Worked example: density, formation energy and mean nearest-neighbour distance of crystals that contain tantalum

The table holds calculated density, formation energy and mean nearest-neighbour distance for 14 crystals that contain tantalum. The method was rev-vdW-DF2, and the program was VASP. The mean atomic mass was worked out from the formula. It is not a result of the calculations. Whether all of these crystals can be made is not shown by calculations of this kind. Some exist only on paper.

\begin{tabular}{lrrrrr}
\hline
crystal & structure & density (g/cm³) & formation energy (eV/atom) & mean atomic mass (u) & mean nearest-neighbour distance (Å) \\
\hline
Ta3Mo & P2/m & 15.34 & -0.06 & 159.70 & 2.7862 \\
Ta3WTe7S & Pm & 9.00 & -0.32 & 137.66 & 2.7316 \\
TaMo3Te7Se & P3m1 & 7.96 & -0.30 & 120.08 & 2.7200 \\
Ta2W2Te7S & Cm & 9.06 & -0.27 & 137.90 & 2.6758 \\
TaNbTe2Se2 & P3m1 & 7.74 & -0.60 & 114.50 & 2.6728 \\
Zr2HfTaSe8 & P2/m & 6.75 & -1.20 & 97.80 & 2.6507 \\
ZrHfTaNbSe8 & P2/m & 7.03 & -1.06 & 97.94 & 2.6272 \\
Hf2TiTa2Se10 & P3m1 & 7.53 & -1.06 & 103.76 & 2.6227 \\
TaWSe4 & P-3m1 & 8.83 & -0.67 & 113.45 & 2.5753 \\
TaSnS4 & P-6m2 & 5.68 & -0.67 & 71.32 & 2.5463 \\
TaMoTeS3 & P3m1 & 6.86 & -0.90 & 83.45 & 2.4993 \\
Ta2GaC & R3m & 12.98 & -0.55 & 110.91 & 2.3349 \\
Ta3NbC4 & I4/mmm & 12.68 & -0.65 & 85.47 & 2.2280 \\
TaPb2SbO6 & Pmm2 & 8.30 & -1.84 & 81.31 & 2.0683 \\
\hline
\end{tabular}

Of all the crystals, Ta3Mo has the largest mean nearest-neighbour distance. It is 2.7862 Å. At the other end stands TaPb2SbO6, with 2.0683 Å. There is a trend. A larger mean nearest-neighbour distance tends to go with a higher mean atomic mass. The trend fails for Zr2HfTaSe8 and TaWSe4. Their mean nearest-neighbour distance values are 2.6507 Å and 2.5753 Å. Their mean atomic mass values are 97.80 u and 113.45 u. The mean atomic mass of Zr2HfTaSe8 is lower, although its mean nearest-neighbour distance is larger. A similar mean nearest-neighbour distance does not mean a similar mean atomic mass. Ta2W2Te7S and Zr2HfTaSe8 show this. Their mean nearest-neighbour distance values are 2.6758 Å and 2.6507 Å. Their mean atomic mass values are 137.90 u and 97.80 u.